Calculated net spin moment per atom, density of states near the Fermi level, formation energy and degree of spin polarisation near the Fermi level of crystals that contain ruthenium

The table lists the net spin moment per atom, density of states near the Fermi level, formation energy and degree of spin polarisation near the Fermi level of 11 crystals that contain ruthenium. All values were calculated with LDA in GPAW 26.7.0.

```
crystal	net moment per atom (μB)	DOS within 0.2 eV of the Fermi level (states/eV per atom)	formation energy (eV/atom)	degree of spin polarisation (%)
FeRu (CsCl type)	1.3	1.25	0.244	31.50
FeCoRuSi (F-43m)	1.1	0.64	-0.322	44.81
FeRu2Sn (Heusler)	1.0	0.83	0.068	39.37
CoRu (Cmmm)	0.9	1.70	0.445	28.51
CoRu (CsCl type)	0.7	1.77	0.367	53.47
CoRuSi (half-Heusler)	0.4	1.06	-0.069	1.90
PtRu7 (P4/mmm)	0.3	1.71	0.523	0.27
SrCaRu2O6 (Imm2)	0.1	0.83	-2.173	3.07
AlRuBi2O6 (I4/m)	0.1	0.51	-1.757	63.04
Ba2TaRuO6 (P4/mmm)	0.1	0.39	-2.816	5.91
La2ScRuO6 (Fm-3m)	0.0	0.43	-3.103	14.99
```

Crystals with a higher density of states near the Fermi level mostly have a higher formation energy as well. An exception is SrCaRu2O6. Its density of states near the Fermi level of 0.83 states/eV per atom is higher than the 0.64 states/eV per atom of FeCoRuSi. Its formation energy of −2.173 eV/atom is lower than the −0.322 eV/atom of FeCoRuSi. No crystal in the table has a formation energy above that of PtRu7, which is 0.523 eV/atom. No crystal has one below that of La2ScRuO6, which is −3.103 eV/atom. Group the crystals by whether they contain oxygen. There are 4 that do, with a mean formation energy of −2.462 eV/atom. The others have a mean formation energy of 0.179 eV/atom.